# Worked example: maximum atomic spin moment, ionisation energy and electron affinity of single layers

The following table collects the maximum atomic spin moment, ionisation energy and electron affinity for 14 single layers. Every entry comes from a calculation with HSE06 in VASP 6.6.1. Before these calculations, the crystal structures had been relaxed with PBE.

| crystal | max. spin moment of an atom (μB) | ionisation energy (eV) | electron affinity (eV) |
|---|---|---|---|
| GdLuBr6 | 6.86 | 8.4 | 2.97 |
| LaGdBr6 | 6.86 | 8.5 | 3.05 |
| GdYBr6 | 6.86 | 8.4 | 3.07 |
| MnCl2 | 4.58 | 7.8 | 3.08 |
| MnBr2 | 4.57 | 7.3 | 3.09 |
| MnBi2Te4 | 4.47 | 5.4 | 3.93 |
| La2MnTe2Se2 | 4.52 | 6.6 | 4.35 |
| MnSb2Te2Se2 | 4.43 | 5.4 | 4.37 |
| MnBi2Te2Se2 | 4.46 | 5.8 | 4.43 |
| MnBi2Se4 | 4.50 | 5.9 | 4.51 |
| MnBi2S4 | 4.51 | 6.4 | 4.57 |
| Cu2ReBr6 | 2.63 | 6.7 | 4.81 |
| VBiBr6 | 1.93 | 7.4 | 5.12 |
| FeCl3 | 4.10 | 8.7 | 5.87 |

Look at MnBr2 next to MnBi2Se4: a maximum atomic spin moment of 4.57 μB against 4.50 μB is hardly a difference, but an electron affinity of 3.09 eV against 4.51 eV clearly is. As a rule, a larger maximum atomic spin moment tends to come with a smaller electron affinity in this table, though not in every case.

An exception appears with MnBi2S4 and MnSb2Te2Se2. Although MnBi2S4 has the larger maximum atomic spin moment (4.51 μB against 4.43 μB), its electron affinity of 4.57 eV is larger than the 4.37 eV of MnSb2Te2Se2. The mean maximum atomic spin moment is 6.86 μB for the 3 crystals that contain gadolinium and 4.06 μB for those that do not.